**Table of crystals of three elements with their maximum zone-centre phonon frequency without LO shift, bulk modulus, Young's modulus and minimum optical phonon frequency**

This covers 20 crystals of three elements. The maximum zone-centre phonon frequency without LO shift, bulk modulus, Young's modulus and minimum optical phonon frequency in the table were all obtained from MACE-MPA-0 calculations in MACE.

```
crystal	max. phonon at Γ, no LO shift (cm⁻¹)	bulk modulus (GPa)	Young's modulus (GPa)	min. optical phonon at Γ (cm⁻¹)
Ag2AuSn (Amm2)	126.11	70.5	39.83	35.3
SnPb4Se5 (I4/mmm)	162.32	44.1	55.11	-55.5
NiPdGe2 (P4mm)	211.75	106.6	70.05	77.8
Fe3Ni2Pt (C2/m)	235.07	180.1	193.98	118.0
Mn2Ni3Pt3 (Pmmm)	236.19	205.5	247.01	96.5
Ta3Nb2P5 (Cm)	261.89	189.8	279.97	85.0
Fe6CoNi (P4/mmm)	267.27	196.1	228.37	144.4
AlCo4W (F-43m)	334.28	215.5	222.49	-46.7
BaEuAl8 (Cmmm)	345.60	55.9	72.90	68.6
PdRu3Si4 (Amm2)	357.77	167.8	193.18	69.0
LiTbBi (half-Heusler)	365.31	35.4	54.80	99.8
ZrTaSi2 (P4/mmm)	370.25	129.9	188.89	75.3
TiVSi4 (Amm2)	417.80	126.0	216.37	150.0
LiCrRu2 (Heusler)	420.07	161.1	180.20	118.4
Sc3InN4 (Pm-3m)	491.67	190.1	340.30	160.4
ZrHf3N4 (Cmmm)	492.08	272.2	334.78	82.2
Sc4Al3N7 (Immm)	705.02	218.8	344.30	-93.5
Si5Ge2C3 (R3m)	737.17	102.9	110.17	57.2
ZrGeO4 (Pmmm)	829.22	192.7	235.41	47.1
ZnFe2B2 (Cmmm)	871.51	181.8	300.12	138.8
```

Crystals with a higher Young's modulus mostly have a higher bulk modulus as well, though not in every case. A case that breaks the pattern is ZnFe2B2. Its Young's modulus is higher than that of AlCo4W (300.12 GPa vs. 222.49 GPa), and still its bulk modulus is lower, 181.8 GPa against 215.5 GPa for AlCo4W.

Quick note on reading the table: a negative frequency there is really an imaginary one, and it means the structure is not stable in this form.